For 7 point defects in crystals that contain arsenic, the gap between filled and empty levels and maximum atomic spin moment given below were calculated with HSE06 using the unnamed code. All structures had been relaxed with r2SCAN prior to the calculations reported here.

| crystal | crystal structure | defect | gap between filled and empty levels (eV) | max. spin moment of an atom (μB) |
|---|---|---|---|---|
| Ba2ZnAsN | P2_1/m | N interstitial, cell of 31 atoms | 1.16 | 0.22 |
| Cu2AgAsS4 | I-42m | S-on-As antisite, cell of 40 atoms | 0.56 | 0.13 |
| GaAs | wurtzite | Te-doped, cell of 36 atoms | 0.25 | 0.24 |
| CdSiAs2 | I-42d | Au-doped, cell of 40 atoms | 0.12 | 0.16 |
| Sr2As | I4/mmm | Sr vacancy (9-fold site), cell of 29 atoms | 0.00 | 0.06 |
| Ga6AsP5 | P3m1 | P vacancy (site 2 of 5), cell of 35 atoms | 0.00 | 0.08 |
| AlGa2InAs4 | P-4m2 | Cd-doped, cell of 32 atoms | 0.00 | 0.10 |

In most pairs of crystals, the one whose gap between filled and empty levels is larger also has the larger maximum atomic spin moment. Take the N interstitial in Ba2ZnAsN and Te-doped GaAs. The gap between filled and empty levels of the N interstitial in Ba2ZnAsN is larger, 1.16 eV against 0.25 eV, but its maximum atomic spin moment, 0.22 μB, is smaller than that of Te-doped GaAs, 0.24 μB. The maximum atomic spin moment ranges from 0.06 μB for the Sr vacancy in Sr2As to 0.24 μB for Te-doped GaAs.